**Elastic constant C44, Debye temperature and elastic constant C11 calculated for crystals that contain tin**

Calculations with SevenNet-0, run in SevenNet 0.13.0, gave the elastic constant C44, Debye temperature and elastic constant C11 of 7 crystals that contain tin, which are listed in the table.

```
crystal                C44 (GPa)  elastic Debye temperature (K)  C11 (GPa)
GeSn (wurtzite)            11.45                         162.44         57
NaAgSn (P6_3/mmc)           9.45                         190.98         88
HfNiSn (half-Heusler)      27.74                         221.43        179
SnPb3Te4 (P4/mmm)          12.12                         171.93         65
Si2Sn2Pb (R3m)             10.39                         157.82         66
CaMg2Sn2S5 (I4/mmm)         8.94                         265.78         88
Cs2SnPbF6 (P4/mmm)         11.22                         207.69         77
```

- Across the table, the Debye temperature was generally higher for crystals whose elastic constant C11 was higher.
- Comparing NaAgSn with Cs2SnPbF6 went against the tendency: the elastic constant C11 of NaAgSn was higher (88 GPa against 77 GPa), yet its Debye temperature was lower (190.98 K against 207.69 K).
- HfNiSn gave the highest elastic constant C11 of all the crystals listed (179 GPa), and GeSn gave the lowest elastic constant C11 (57 GPa).